**Data on elastic constant C13, bulk modulus and maximum zone-centre phonon frequency without LO shift for crystals of four elements**

For each of 12 crystals of four elements, the table gives elastic constant C13, bulk modulus and maximum zone-centre phonon frequency without LO shift. The values come from calculations with PET-OMAD-S, carried out in UPET 0.3.1.

| crystal | C13 (GPa) | bulk modulus (GPa) | max. phonon at Γ, no LO shift (cm⁻¹) |
|---|---|---|---|
| GeSnTeSe (R3m) | 27 | 40 | 162.16 |
| Ca4Li2PbBi (R-3m) | 11 | 28 | 249.34 |
| Hf2Si2PCl (P4mm) | 78 | 126 | 361.91 |
| AlIn2SbP2 (I-4m2) | 49 | 61 | 381.68 |
| Al3In2As3P2 (R3m) | 37 | 67 | 427.07 |
| CaZrPN (R3m) | 76 | 117 | 445.05 |
| LuBi2ClO4 (P4/mmm) | 22 | 72 | 499.52 |
| Ga3InB2As6 (P3m1) | 37 | 74 | 595.99 |
| HfNbAlC (P-3m1) | 91 | 142 | 625.09 |
| Al3GaP2N2 (P3m1) | 73 | 109 | 690.11 |
| Zn2Ge2N3Cl3 (R3) | 30 | 102 | 712.90 |
| YNi2B2C (I4/mmm) | 132 | 191 | 1261.88 |

Where the elastic constant C13 is higher, the bulk modulus is mostly higher as well. Against the trend, AlIn2SbP2, although its elastic constant C13 (49 GPa) is higher than that of Zn2Ge2N3Cl3 (30 GPa), has a bulk modulus of 61 GPa, which is lower than the 102 GPa of Zn2Ge2N3Cl3. Across the table, the bulk modulus ranges from 28 GPa for Ca4Li2PbBi to 191 GPa for YNi2B2C.